The table gives calculated distance to the site's neighbours and change in volume per atom for 9 point defects in crystals that contain carbon. The calculations were done in MACE 0.3.16 at the MACE-MPA-0+D3(BJ) level.

```
crystal  crystal structure                      defect  mean distance to neighbours (Å)  change in volume (%)
SiSnC2                P3m1                    16.7% Bi                            2.298                   1.6
Si5SnC6                 Cm  Al-doped, cell of 24 atoms                            2.012                   1.2
K2CO3                 C2/c                     8.33% B                            1.392                   0.1
SiC                    R3m                    14.3% Se                            2.270                  12.0
Al4C3                 R-3m  Se-doped, cell of 49 atoms                            1.850                   1.3
HfSiC2                 R3m  La-doped, cell of 28 atoms                            2.385                   3.7
SnC                   P3m1                       20% N                            2.202                   0.9
Si6GeC5                 R3   N-doped, cell of 48 atoms                            1.946                  -3.9
Si4GeC5              I-4m2  Al-doped, cell of 50 atoms                            1.985                  -0.1
```

Of all the crystals in the table, SiC with 14.3% Se has the largest change in volume per atom (12.0 %) and N-doped Si6GeC5 the smallest (-3.9 %). Most of the time, the crystals whose distance to the site's neighbours is larger are also the ones whose change in volume per atom is larger. This does not hold for SnC with 20% N and Se-doped Al4C3, though: the distance to the site's neighbours of SnC with 20% N is larger (2.202 Å compared with 1.850 Å), yet its change in volume per atom is smaller than that of Se-doped Al4C3 (0.9 % compared with 1.3 %). SiSnC2 with 16.7% Bi (2.298 Å) and SiC with 14.3% Se (2.270 Å) hardly differ in distance to the site's neighbours. Their changes in volume per atom, however, are 1.6 % and 12.0 %.